The table lists mean nearest-neighbour distance, lattice parameter c, formation energy and density of states near the Fermi level for 8 crystals of space group P6/mmm, calculated with PW91 in Quantum ESPRESSO.

\begin{tabular}{lrrrr}
\hline
crystal & mean nearest-neighbour distance (Å) & c (Å) & formation energy (eV/atom) & DOS within 0.2 eV of the Fermi level (states/eV per atom) \\
\hline
LaPd2 & 2.84 & 3.8246 & -0.755 & 0.60 \\
BaC2 & 2.15 & 4.7919 & 1.285 & 0.27 \\
BaAs2 & 2.97 & 4.6617 & -0.778 & 0.49 \\
LaCu2 & 2.72 & 3.8438 & -0.245 & 0.62 \\
LaGa2 & 2.78 & 4.4560 & -0.705 & 0.54 \\
LaRu2 & 2.71 & 4.5294 & 0.000 & 1.16 \\
BaSb2 & 3.27 & 4.7216 & -0.666 & 0.58 \\
BaSi2 & 2.77 & 5.0530 & -0.337 & 0.64 \\
\hline
\end{tabular}

The density of states near the Fermi level ranges from 0.27 states/eV per atom for BaC2 to 1.16 states/eV per atom for LaRu2. Within this set, there is no evident tendency linking formation energy with density of states near the Fermi level. Averaged over the 4 crystals that contain lanthanum, the density of states near the Fermi level is 0.73 states/eV per atom, while the remaining crystals average 0.49 states/eV per atom.